The following table holds 9 point defects in crystals that contain boron together with their maximum atomic spin moment and gap between filled and empty levels, all calculated by me with rev-vdW-DF2 in VASP 6.6.1.

\begin{tabular}{lrrrr}
\hline
crystal & crystal structure & defect & max. spin moment of an atom (μB) & gap between filled and empty levels (eV) \\
\hline
InB5N6 & Cm & 16.7\% C & 0.318 & 0.00 \\
GaBS2 & P-6m2 & B vacancy, cell of 31 atoms & 0.217 & 0.00 \\
BPS4 & I222 & P-on-S antisite, +2.4\% biaxial strain in the (001) plane, cell of 36 atoms & 0.311 & 0.47 \\
ScB7N8 & Cm & N vacancy (site 4 of 8), cell of 47 atoms & 0.384 & 0.53 \\
BP & P-6m2 & C-doped, cell of 36 atoms & 0.034 & 0.00 \\
AlBN2 & Cm & B vacancy, cell of 31 atoms & 0.613 & 0.00 \\
Al2GaBN4 & Pm & Ga vacancy, cell of 31 atoms & 0.449 & 0.00 \\
BN & P-6m2 & 4.17\% C & 0.279 & 0.37 \\
AlB3N4 & Pm & N vacancy (site 3 of 4), cell of 31 atoms & 0.155 & 0.20 \\
\hline
\end{tabular}

The maximum atomic spin moment is largest for the B vacancy in AlBN2, with 0.613 μB, and smallest for C-doped BP, with 0.034 μB. No clear tendency links the maximum atomic spin moment to the gap between filled and empty levels among these crystals.